# Computed band gap, ionisation energy and electron affinity of films that contain aluminium

The table below lists the band gap, ionisation energy and electron affinity of 10 films that contain aluminium. All values were calculated with rev-vdW-DF2 in CP2K. All crystals had first been relaxed with r2SCAN, and these structures were then used for the calculations.

```
crystal          crystal structure    film  band gap (eV)  ionisation energy (eV)  electron affinity (eV)
AlAs(10-10)               wurtzite   3.5 Å          2.574                   5.777                    3.20
Sc3AlN4(11-20)                R-3m   7.8 Å          0.243                   3.590                    3.35
GaAlN2(010)                     Cm   6.3 Å          2.277                   6.017                    3.74
ScAl5N6(010)                  C2/m  13.2 Å          0.989                   4.829                    3.84
AlBN2(11-20)                   R3m   4.3 Å          1.124                   4.997                    3.87
AlGa3PN3(010)                   Cm   6.7 Å          1.550                   5.525                    3.98
Al4GaSb5(100)                 Imm2   8.7 Å          0.781                   4.912                    4.13
AlInO3(10-10)             P6_3/mmc   8.5 Å          1.332                   5.872                    4.54
AlInTl2Se4(100)              I-42m   4.0 Å          1.064                   5.729                    4.67
Al2GaAsP2(010)                Imm2   5.9 Å          0.434                   5.634                    5.20
```

The ionisation energy ranged from 3.590 eV for Sc3AlN4(11-20) to 6.017 eV for GaAlN2(010). When the crystals were compared, those with a larger band gap mostly also had a higher ionisation energy. This did not hold for ScAl5N6(010) and Al2GaAsP2(010). The band gap of ScAl5N6(010) was larger, 0.989 eV against 0.434 eV, yet its ionisation energy was lower, 4.829 eV against 5.634 eV.